We consider 13 crystals that contain zinc. Their volume per atom, band gap and density were calculated with SIESTA at the AM05 level and are listed below. The mean atomic mass comes straight from the formula. It is not an output of the calculations.

| crystal | structure | volume per atom (Å³) | band gap (eV) | density (g/cm³) | mean atomic mass (u) |
|---|---|---|---|---|---|
| ZnAl2O4 | spinel | 9.559 | 4.064 | 4.55 | 26.2 |
| MgZnO2 | Pmc2_1 | 12.029 | 2.091 | 4.20 | 30.4 |
| ZnBeS2 | R3m | 16.888 | 2.826 | 3.40 | 34.6 |
| ZnAl3 | Cu3Au type | 15.374 | 0.000 | 3.95 | 36.6 |
| MgZn6CdO8 | Pm | 12.474 | 0.826 | 5.47 | 41.1 |
| SrZnNF | P4/nmm | 14.127 | 1.442 | 5.47 | 46.5 |
| ZnS | rock salt | 15.755 | 0.000 | 5.13 | 48.7 |
| Zn2SeS | F-43m | 20.881 | 1.725 | 4.81 | 60.4 |
| Zn5TeSe2S2 | I-4m2 | 22.800 | 1.205 | 4.93 | 67.7 |
| SrZn2Sb2 | P-3m1 | 26.798 | 0.000 | 5.72 | 92.4 |
| CaZn5Te6 | P-31m | 24.739 | 0.000 | 6.34 | 94.4 |
| ZnHg3TeSe2S | Pm | 28.350 | 0.000 | 7.21 | 123.1 |
| ZnPt3 | Cu3Au type | 14.456 | 0.000 | 18.68 | 162.7 |

The volume per atom and the mean atomic mass tend to rise together in this table. A crystal with a larger volume per atom will most often have a higher mean atomic mass. A few may break the pattern. Not every pair follows the trend. For Zn2SeS the volume per atom is 20.881 Å³ and the mean atomic mass is 60.4 u. For ZnPt3 they are 14.456 Å³ and 162.7 u. So Zn2SeS has the larger volume per atom, but its mean atomic mass is lower. A further case is ZnBeS2 versus SrZnNF. ZnBeS2 has the larger volume per atom, 16.888 Å³ compared with 14.127 Å³. Even so, its mean atomic mass is lower. It comes to 34.6 u, while SrZnNF has 46.5 u. Which crystal has the largest volume per atom? It is ZnHg3TeSe2S, at 28.350 Å³. The smallest belongs to ZnAl2O4, at 9.559 Å³.